The following table contains mean nearest-neighbour distance and band gap for 10 crystals that contain thallium. The values were calculated with VASP at the AM05 level.

| crystal | mean nearest-neighbour distance (Å) | band gap (eV) |
|---|---|---|
| TlI (rock salt) | 3.50 | 2.08 |
| TlBr (rock salt) | 3.33 | 2.17 |
| TlPbI3 (Cmcm) | 3.26 | 2.11 |
| InTlPb2I6 (Amm2) | 3.26 | 1.91 |
| TlF (rock salt) | 2.79 | 2.09 |
| GaTlSeS (R3m) | 2.69 | 0.00 |
| TlPt5As (P4/mmm) | 2.60 | 0.00 |
| YTlCdN2 (Pmm2) | 2.44 | 0.00 |
| InTlN2 (Cm) | 2.18 | 0.00 |
| TlCuO2 (P6_3/mmc) | 1.93 | 0.00 |

The band gap is mostly larger where the mean nearest-neighbour distance is larger. Against this trend, the band gap of TlI (2.08 eV) is smaller than that of TlPbI3 (2.11 eV), even though the mean nearest-neighbour distance of TlI (3.50 Å) is larger than that of TlPbI3 (3.26 Å). The mean nearest-neighbour distance ranges from 1.93 Å for TlCuO2 to 3.50 Å for TlI.

Band gaps calculated with AM05 are usually smaller than measured ones.